# Calculated density, mean nearest-neighbour distance and formation energy of crystals of space group Imm2

Here 7 crystals of space group Imm2 are set side by side by their density, mean nearest-neighbour distance and formation energy. Every value was computed with WC using SIESTA.

| crystal | density (g/cm³) | mean nearest-neighbour distance (Å) | formation energy (eV/atom) |
|---|---|---|---|
| Al3SbAsP | 3.5 | 2.48 | -0.3603 |
| Al3Co | 4.3 | 2.47 | -0.2319 |
| Ga3SbAsP | 5.0 | 2.47 | -0.2323 |
| Ti2NbSnO8 | 5.3 | 1.98 | -2.6758 |
| In3SbAsP | 5.3 | 2.66 | -0.1334 |
| LaYAl2O6 | 5.9 | 1.98 | -3.4913 |
| CoRu3 | 11.8 | 2.57 | 0.0910 |

At one end of the range stands CoRu3, whose density of 11.8 g/cm³ is the highest here. At the other end is Al3SbAsP, with 3.5 g/cm³. The formation energy and the density show no clear connection in this table.

The 3 crystals in the table that contain aluminium have a mean density of 4.6 g/cm³, compared with 6.8 g/cm³ for the rest. When only one element changes, down a group of the periodic table, the density rises each time: Al3SbAsP 3.5 g/cm³, Ga3SbAsP 5.0 g/cm³, In3SbAsP 5.3 g/cm³.